# Calculated lattice parameter c, mean nearest-neighbour distance and formation energy of crystals of space group I-42d that contain oxygen

The table below lists 6 crystals of space group I-42d that contain oxygen with their lattice parameter c, mean nearest-neighbour distance and formation energy, all calculated with SevenNet-l3i5 in SevenNet 0.13.0.

| crystal | c (Å) | mean nearest-neighbour distance (Å) | formation energy (eV/atom) |
|---|---|---|---|
| Mg2SiO4 | 6.570 | 1.750 | -2.772 |
| Mg2GeO4 | 6.791 | 1.840 | -2.297 |
| SrGeH2O4 | 6.811 | 1.465 | -1.840 |
| Mg2SnO4 | 7.128 | 1.982 | -2.133 |
| BaGeH2O4 | 7.150 | 1.489 | -1.822 |
| AlCuO2 | 8.528 | 1.876 | -1.864 |

There is a tendency for the lattice parameter c to be larger where the formation energy is higher. Compare SrGeH2O4 with Mg2SnO4: at -1.840 eV/atom against -2.133 eV/atom, the formation energy of SrGeH2O4 is higher, while its lattice parameter c of 6.811 Å is smaller than the 7.128 Å of Mg2SnO4. The mean lattice parameter c is 6.830 Å among the 3 crystals that contain magnesium and 7.496 Å among the others.